The calculations cover 10 point defects in crystals that contain tin. They were run with PBEsol in VASP. The table collects the resulting defect formation energy, maximum gap near the Fermi level and outward shift of the neighbours.

\begin{tabular}{lrrrrr}
\hline
crystal & crystal structure & defect & defect formation energy (eV) & max. gap near the Fermi level (eV) & mean outward shift of neighbours (Å) \\
\hline
K2SnO3 & Pnma & Sn vacancy, cell of 23 atoms & 8.00 & 1.2 & 0.52 \\
SnSeS & R3m & Se-on-Sn antisite (site 2 of 2), cell of 24 atoms & 1.71 & 0.4 & -0.04 \\
TiSnPb2O6 & R3m & Sn-on-Pb antisite (site 1 of 2), cell of 30 atoms & 0.27 & 2.1 & -0.05 \\
CdSnO3 & C2/m & Sn-on-Cd antisite, cell of 30 atoms & -0.27 & 0.5 & -0.05 \\
GeSn3O8 & P2/m & Ge-on-Sn antisite (site 1 of 2), cell of 24 atoms & 0.30 & 0.6 & -0.11 \\
Hf2GeSnO8 & Pmmm & O vacancy (site 1 of 6), cell of 23 atoms & 4.10 & 1.9 & -0.14 \\
Si3GeSn2N8 & Pm & Ge-on-Sn antisite (site 1 of 2), cell of 28 atoms & -1.44 & 2.0 & -0.15 \\
Si3Sn & Cmcm & Si-on-Sn antisite, cell of 32 atoms & 0.25 & 0.2 & -0.16 \\
Si7Sn & Amm2 & Si-on-Sn antisite, cell of 32 atoms & -0.73 & 0.3 & -0.17 \\
MgSn2Br6 & P-31m & Br vacancy, cell of 26 atoms & 2.55 & 0.8 & -0.21 \\
\hline
\end{tabular}

There is no clear tendency linking the outward shift of the neighbours to the maximum gap near the Fermi level here. Each defect is neutral. The reference for its energy is exchange of atoms with the pure elements.